# Crystals of space group Fmm2: band gap on the k-point mesh and maximum atomic spin moment

This table covers 8 crystals of space group Fmm2. Their band gap on the k-point mesh and maximum atomic spin moment were calculated in VASP at the r2SCAN level. Geometries were relaxed with PBE+U before the runs reported here. A gap below 0.1 eV counts as zero. The mean atomic mass is not a calculated result but follows from the formula.

```
crystal      gap on the k-point mesh (eV)  max. spin moment of an atom (μB)  mean atomic mass (u)
Ca4Ni6WO16                           1.03                               1.8                    35
Sr4Fe6TeO16                          1.50                               4.0                    40
Mg4Fe6MoO16                          1.89                               4.0                    29
Fe6Pb4O13                            1.66                               4.0                    60
Cd4Fe6O13                            1.54                               4.0                    43
Sr4Co6O13                            0.53                               2.9                    40
Sr4Ni6TeO16                          0.87                               1.8                    40
Sr4Co6WO16                           0.00                               2.7                    42
```

Broadly, a larger maximum atomic spin moment goes with a larger band gap on the k-point mesh in this set. Despite a maximum atomic spin moment of 2.9 μB, larger than the 1.8 μB of Ca4Ni6WO16, Sr4Co6O13 has a band gap on the k-point mesh of 0.53 eV, which is smaller than the 1.03 eV of Ca4Ni6WO16.